The minimum optical phonon frequency and elastic constant C44 given below were computed for 12 crystals that contain hydrogen at the PET-OMAD-S level, with UPET used for all runs.

| crystal | structure | min. optical phonon at Γ (cm⁻¹) | C44 (GPa) |
|---|---|---|---|
| Mg2FeH6 | Fm-3m | 209 | 57.3 |
| Sr2HN | R-3m | 121 | 52.2 |
| BeH2 | rutile | 205 | 50.9 |
| SrGa2H2 | P-3m1 | 101 | 41.4 |
| SrAl2H2 | P-3m1 | 138 | 40.0 |
| CaGaSnH | P3m1 | 134 | 27.5 |
| NbH2 | fluorite | 1085 | 26.2 |
| MgTlH3 | cubic perovskite | 87 | 22.4 |
| NaLiSiH6 | F-43m | -146 | 21.8 |
| Mg2AsH | P4/mmm | 98 | 20.7 |
| RbLiH2 | P4/mmm | -533 | 10.3 |
| KLi3H8N4 | I-4 | 91 | 1.5 |

The highest minimum optical phonon frequency in the table is found for NbH2 (1085 cm⁻¹), and the lowest minimum optical phonon frequency for RbLiH2 (-533 cm⁻¹). On the whole, minimum optical phonon frequency increases along with elastic constant C44: where the elastic constant C44 is higher, the minimum optical phonon frequency is usually higher too. Exceptions exist, such as Sr2HN compared with NbH2. The elastic constant C44 of Sr2HN (52.2 GPa) is higher than that of NbH2 (26.2 GPa), but its minimum optical phonon frequency (121 cm⁻¹) is lower than 1085 cm⁻¹. When only the 3 crystals that contain lithium are considered, the mean minimum optical phonon frequency is -196 cm⁻¹. The rest average 242 cm⁻¹. Any phonon frequency shown with a minus sign is imaginary. Its presence means that the structure cannot be regarded as stable in this form.